**Calculated change in volume per atom, maximum gap near the Fermi level and substitution energy of gallium-doped crystals that contain carbon**

For 8 gallium-doped crystals that contain carbon, the table gives the change in volume per atom, maximum gap near the Fermi level and substitution energy as calculated with r2SCAN in VASP.

| crystal | crystal structure | defect | change in volume (%) | max. gap near the Fermi level (eV) | substitution energy (eV) |
|---|---|---|---|---|---|
| Na2MgC2O6 | R-3 | Ga-doped, cell of 44 atoms | 3.9 | 5.06 | 3.27 |
| CaCN2 | R-3m | Ga-doped, cell of 32 atoms | 2.9 | 3.39 | 4.51 |
| SiC | P6_3mc | Ga-doped, cell of 32 atoms | 1.2 | 2.31 | 2.58 |
| HfSiC2 | R3m | Ga-doped, cell of 28 atoms | 1.2 | 1.62 | 1.61 |
| TiSiC2 | P3m1 | Ga-doped, cell of 36 atoms | 0.9 | 1.27 | 2.11 |
| SnC | zinc blende | Ga-doped, cell of 32 atoms | -1.4 | 1.07 | 0.11 |
| Si7Ge6C | R3 | Ga-doped, cell of 28 atoms | 0.4 | 0.65 | 0.52 |
| SiPbC2 | P3m1 | Ga-doped, cell of 36 atoms | 0.8 | 0.47 | 0.85 |

In the table, the largest change in volume per atom belongs to Ga-doped Na2MgC2O6 (3.9 %) and the smallest change in volume per atom to Ga-doped SnC (-1.4 %). Where the change in volume per atom is larger, the substitution energy is mostly higher as well. Compared with Ga-doped CaCN2, Ga-doped Na2MgC2O6 has the larger change in volume per atom (3.9 % against 2.9 %), yet its substitution energy is lower, at 3.27 eV against 4.51 eV. All defects are neutral. Their energies are given for exchange of atoms with the pure elements.